For 10 crystals that contain antimony, the maximum zone-centre phonon frequency without LO shift and Debye temperature given here were obtained from calculations with SevenNet-l3i5, performed in SevenNet.

\begin{tabular}{lrrr}
\hline
crystal & structure & max. phonon at Γ, no LO shift (cm⁻¹) & elastic Debye temperature (K) \\
\hline
Li2NbSbO6 & P4/m & 812 & 641.1 \\
K2TaSbO6 & P4/mmm & 762 & 603.0 \\
MgSb2O6 & C2/m & 744 & 395.6 \\
TaNb3Ge4Sn2Sb2 & I4mm & 284 & 323.5 \\
In3SbP2 & I-4m2 & 318 & 235.4 \\
Ga2In2SbN3 & P1 & 549 & 190.3 \\
BaTiSb2 & I4/mmm & 234 & 179.1 \\
AlGaIn2Sb4 & P-4m2 & 270 & 176.8 \\
InSb & zinc blende & 154 & 150.3 \\
Cd3Sb2 & Pn-3m & 126 & 114.4 \\
\hline
\end{tabular}

The Debye temperature ranges from 114.4 K for Cd3Sb2 to 641.1 K for Li2NbSbO6. In general, the maximum zone-centre phonon frequency without LO shift tends to be higher where the Debye temperature is higher. A counterexample is provided by TaNb3Ge4Sn2Sb2 and Ga2In2SbN3. With a Debye temperature of 323.5 K, TaNb3Ge4Sn2Sb2 exceeds the 190.3 K of Ga2In2SbN3 in this respect, yet its maximum zone-centre phonon frequency without LO shift is lower: 284 cm⁻¹, as opposed to 549 cm⁻¹ for Ga2In2SbN3. A comparison of averages gives a mean Debye temperature of 546.6 K for the 3 crystals that contain oxygen, against 195.7 K for all other entries.